### Density of states near the Fermi level, mean nearest-neighbour distance, maximum atomic spin moment and degree of spin polarisation near the Fermi level computed for crystals that contain thallium

For 11 crystals that contain thallium, the density of states near the Fermi level, mean nearest-neighbour distance, maximum atomic spin moment and degree of spin polarisation near the Fermi level were calculated at the PBEsol level using VASP. The results are collected in the following table.

| crystal | structure | DOS within 0.2 eV of the Fermi level (states/eV per atom) | mean nearest-neighbour distance (Å) | max. spin moment of an atom (μB) | degree of spin polarisation (%) |
|---|---|---|---|---|---|
| Tl2MoCl6 | Fm-3m | 0.572 | 2.60 | 1.6 | 100.0 |
| DyTl2CuCl6 | Fm-3m | 0.756 | 2.68 | 4.7 | 100.0 |
| ErTl3 | Cu3Au type | 2.664 | 3.32 | 2.4 | 79.6 |
| ErTlSe2 | R-3m | 0.948 | 2.93 | 2.7 | 75.2 |
| LiTlCo2 | P6_3/mmc | 1.083 | 2.44 | 1.4 | 60.4 |
| TiTlNi | P-62m | 0.688 | 2.64 | 0.2 | 28.9 |
| TlCo2S2 | I4/mmm | 0.683 | 2.40 | 0.7 | 20.1 |
| TiTlSeO | Pmm2 | 0.567 | 2.30 | 0.2 | 19.6 |
| ZrTl2NiTe4 | I-42m | 0.877 | 2.75 | 0.6 | 18.9 |
| Tl2NiSnTe4 | I-42m | 0.825 | 2.74 | 0.3 | 16.7 |
| Cr3TlB4 | Pmmm | 0.648 | 2.01 | 0.4 | 0.0 |

Crystals with a higher density of states near the Fermi level tend to have a larger mean nearest-neighbour distance as well. An exception: LiTlCo2 has a higher density of states near the Fermi level than DyTl2CuCl6 (1.083 states/eV per atom and 0.756 states/eV per atom), but the mean nearest-neighbour distance of LiTlCo2, 2.44 Å, is smaller than that of DyTl2CuCl6, 2.68 Å. Likewise, TlCo2S2 has a higher density of states near the Fermi level than Tl2MoCl6, 0.683 states/eV per atom against 0.572 states/eV per atom, while the mean nearest-neighbour distance of TlCo2S2 is smaller than that of Tl2MoCl6, 2.40 Å against 2.60 Å. The density of states near the Fermi level ranges from 0.567 states/eV per atom for TiTlSeO to 2.664 states/eV per atom for ErTl3.